## Films that contain tungsten: calculated density of states near the Fermi level and work function

For 14 films that contain tungsten, the density of states near the Fermi level and work function were computed with WC. The program used was GPAW. The table summarises the results. Before these calculations were made, the structures were relaxed with PBE.

| crystal | crystal structure | film | DOS within 0.2 eV of the Fermi level (states/eV per atom) | work function (eV) |
|---|---|---|---|---|
| WAs2(100) | C2/m | 12.0 Å | 0.590 | 4.7 |
| TaW(010) | Cmmm | 6.9 Å | 0.935 | 4.9 |
| Ta2W3(110) | – | 11 Å, Ta at the surface | 0.591 | 4.9 |
| WSiGe(010) | Cmcm | 16.1 Å | 0.475 | 4.4 |
| IrWO4(010) | Cmmm | 13.5 Å | 0.366 | 5.1 |
| Ti4Ni3W2(111) | – | 10 Å, W at the surface | 1.251 | 4.8 |
| HfTaWC3(001) | – | 10 Å, W at the surface | 0.342 | 4.8 |
| NbW(010) | Cmme | 4.6 Å | 1.204 | 4.6 |
| WSiC2(11-20) | R3m | 9.3 Å | 0.401 | 4.7 |
| WSi2(001) | I4/mmm | 3.9 Å | 1.105 | 4.5 |
| WMoSi4(100) | C2/m | 15.8 Å | 0.318 | 4.5 |
| AlWBi(100) | I4mm | 5.3 Å | 0.687 | 3.9 |
| W2MoSi4Ge2(010) | Imm2 | 19.6 Å | 0.398 | 4.9 |
| W2MoSi5Ge(010) | Cm | 9.2 Å | 0.563 | 4.4 |

The density of states near the Fermi level ranges from 0.318 states/eV per atom for WMoSi4(100) to 1.251 states/eV per atom for Ti4Ni3W2(111). Knowing the density of states near the Fermi level of a crystal in this table does not allow a reliable guess at its work function. If we separate the 3 crystals that contain molybdenum from the rest, we find an average density of states near the Fermi level of 0.426 states/eV per atom for this group and 0.722 states/eV per atom for the remaining crystals.